**Values of mean nearest-neighbour distance and density across crystals that contain rubidium**

We ran CHGNet 0.3.0 calculations in the chgnet package on 11 crystals that contain rubidium and collected their mean nearest-neighbour distance and density in the table below. The mean atomic mass column is taken from the formula, not from any of the runs.

```
crystal                    mean atomic mass (u)  mean nearest-neighbour distance (Å)  density (g/cm³)
CsRbGeF6 (F-43m)                           45.0                                2.143             3.70
RbAlO2 (Fd-3m)                             36.1                                2.156             3.60
RbHgF3 (cubic perovskite)                  68.6                                2.501             5.78
RbLaO2 (R-3m)                              64.1                                2.616             5.23
RbFeCl3 (P6_3/mmc)                         49.5                                2.627             3.21
RbCuCl3 (P6_3/mmc)                         51.1                                2.664             3.29
Rb2PtS2 (Immm)                             86.0                                2.818             5.18
Rb2SiI5Br (I4mm)                          101.5                                2.946             4.13
RbSmTe2 (R-3m)                            122.8                                3.311             5.12
RbAu (CsCl type)                          141.2                                3.644             6.30
Rb3Sb (P6_3/mmc)                           94.5                                3.692             3.13
```

No crystal in the table has a mean nearest-neighbour distance above that of Rb3Sb (3.692 Å) or below that of CsRbGeF6 (2.143 Å). There is a rough trend in the table: a higher mean atomic mass mostly comes with a larger mean nearest-neighbour distance. An exception to watch for is RbHgF3. Its mean atomic mass of 68.6 u is above the 49.5 u of RbFeCl3, and still its mean nearest-neighbour distance (2.501 Å) is smaller than that of RbFeCl3 (2.627 Å).